**Results for crystals that contain palladium: net spin moment per atom and Fermi velocity**

Below are net spin moment per atom and Fermi velocity of 10 crystals that contain palladium, all computed with optB86b-vdW using VASP. Such calculations do not establish that each crystal can be made, and some of them exist only on paper.

```
crystal                net moment per atom (μB)  mean Fermi velocity (×10⁵ m/s)
InCoAgPd (P3m1)                            0.33                            2.95
CoNiPdPt (Pmmm)                            0.82                            2.57
MnGaPd2 (Heusler)                          1.03                            6.33
FeNiPdPt (Pmmm)                            1.15                            2.88
MnNiPdPt (Pmmm)                            1.18                            3.10
MnPdSb (half-Heusler)                      1.35                            7.75
FeCo2Pd (P2/m)                             1.60                            2.98
Fe2PdPt (P4/mmm)                           1.60                            4.13
FePd (CsCl type)                           1.68                            2.75
MnPd (CsCl type)                           2.22                            5.92
```

Of all entries, MnPdSb has the highest Fermi velocity, at 7.75 ×10⁵ m/s, and CoNiPdPt the lowest, at 2.57 ×10⁵ m/s. The net spin moment per atom and the Fermi velocity show no clear relation in this table. Mean Fermi velocity: 5.78 ×10⁵ m/s for the 4 crystals that contain manganese, 3.04 ×10⁵ m/s for the others.